This table gives 20 crystals that contain hafnium and their density, density of states near the Fermi level and mean nearest-neighbour distance. All values come from r2SCAN calculations run in the unnamed plane-wave code.

| crystal | structure | density (g/cm³) | DOS within 0.2 eV of the Fermi level (states/eV per atom) | mean nearest-neighbour distance (Å) |
|---|---|---|---|---|
| ScHfSb | P4/nmm | 8.37 | 0.769 | 2.953 |
| HfTe | NiAs type | 10.93 | 0.317 | 2.903 |
| HfZn2Ga | P4/mmm | 9.84 | 0.260 | 2.797 |
| HfTaSi | P4/nmm | 12.12 | 0.371 | 2.718 |
| Hf3Si2 | P4/mbm | 10.96 | 0.631 | 2.621 |
| HfTiSiGe | Pm | 8.24 | 0.328 | 2.556 |
| Hf2AlSi2 | Immm | 8.81 | 0.388 | 2.554 |
| HfNiGe | P6_3mc | 11.06 | 0.227 | 2.488 |
| Hf2InC | R-3m | 11.43 | 0.223 | 2.484 |
| HfTiIr2Si4 | Pm | 10.20 | 0.493 | 2.415 |
| YHfN2 | R-3m | 9.52 | 0.214 | 2.307 |
| Hf4TiC2N3 | R3m | 11.88 | 0.245 | 2.240 |
| ZrHf2WN4 | Cmmm | 12.66 | 0.310 | 2.236 |
| Hf3MoN4 | P-6m2 | 12.75 | 0.483 | 2.225 |
| HfTiSnN3 | I4mm | 9.15 | 0.344 | 2.205 |
| ZrHfTi2N4 | I-4m2 | 8.13 | 0.389 | 2.181 |
| HfTi2CN2 | Imm2 | 8.28 | 0.359 | 2.146 |
| HfVN2 | Pmmn | 10.61 | 0.437 | 2.137 |
| HfTaVN3 | P-6 | 11.41 | 0.316 | 2.100 |
| HfMo2SiC4 | P3m1 | 7.18 | 0.201 | 2.006 |

These crystals show no clear trend in the density with the mean nearest-neighbour distance. A similar mean nearest-neighbour distance does not mean a similar density. Hf4TiC2N3 and HfTiSnN3 have a mean nearest-neighbour distance of 2.240 Å and 2.205 Å, but a density of 11.88 g/cm³ and 9.15 g/cm³. Hf3MoN4 has the highest density in the table (12.75 g/cm³). The lowest belongs to HfMo2SiC4 (7.18 g/cm³).